## Crystals of three elements: minimum direct gap, effective electron mass and effective hole mass

To get a feel for how such data can be read, we start from a table of 6 crystals of three elements. Their minimum direct gap, effective electron mass and effective hole mass were calculated with mBJ in VASP. The structures used here were not relaxed with the same method but had been relaxed beforehand with PBEsol. The values of mean atomic mass are not outcomes of the calculations but follow from the formula of each crystal.

| crystal | structure | minimum direct gap (eV) | electron mass (mₑ) | hole mass (mₑ) | mean atomic mass (u) |
|---|---|---|---|---|---|
| BaMg2Sb2 | P-3m1 | 2.0 | 0.371 | 0.30 | 85.89 |
| BeCd2Se3 | I-4m2 | 2.3 | 0.204 | 0.43 | 78.46 |
| Ga2InN3 | R3 | 2.0 | 0.193 | 0.53 | 49.38 |
| InBN2 | P3m1 | 1.5 | 0.261 | 0.58 | 38.41 |
| GaBN2 | P3m1 | 4.2 | 0.403 | 0.80 | 27.14 |
| AlBN2 | P3m1 | 6.0 | 0.496 | 0.87 | 16.45 |

In this table the ranking by mean atomic mass is the exact reverse of the ranking by effective hole mass, with no exceptions at all. If we sort the table by effective hole mass, AlBN2 comes out on top with 0.87 mₑ, and BaMg2Sb2 sits at the bottom with 0.30 mₑ. The mean effective hole mass is 0.75 mₑ for the 3 crystals that contain boron and 0.42 mₑ for the crystals that remain.